**Crystals of space group P4/mmm compared by formation energy and mean nearest-neighbour distance**

For 15 crystals of space group P4/mmm, the following table gives the formation energy and mean nearest-neighbour distance. All values were calculated with r2SCAN, using GPAW.

| crystal | formation energy (eV/atom) | mean nearest-neighbour distance (Å) |
|---|---|---|
| HfPbSO2 | -2.18 | 2.3316 |
| Ge2TeSe | -0.04 | 2.8978 |
| BaNbPO2 | -2.04 | 2.3438 |
| Ta2CuRu | -0.07 | 2.7092 |
| K2PdF4 | -2.37 | 2.2019 |
| Al2SbP | -0.01 | 2.7028 |
| Ca2YPC | -0.59 | 2.6060 |
| ZnAuH2 | 0.49 | 1.9268 |
| Ag2IBr | -0.46 | 2.9599 |
| NiCu | 0.09 | 2.4708 |
| MnAl2 | -0.17 | 2.5253 |
| Rb2IBr | -1.96 | 3.5948 |
| RbLiH2 | -0.06 | 2.7012 |
| KZn4As3 | -0.39 | 2.6386 |
| Al2Ru | -0.55 | 2.5373 |

There is no obvious connection here between mean nearest-neighbour distance and formation energy. The mean nearest-neighbour distance ranges from 1.9268 Å for ZnAuH2 to 3.5948 Å for Rb2IBr.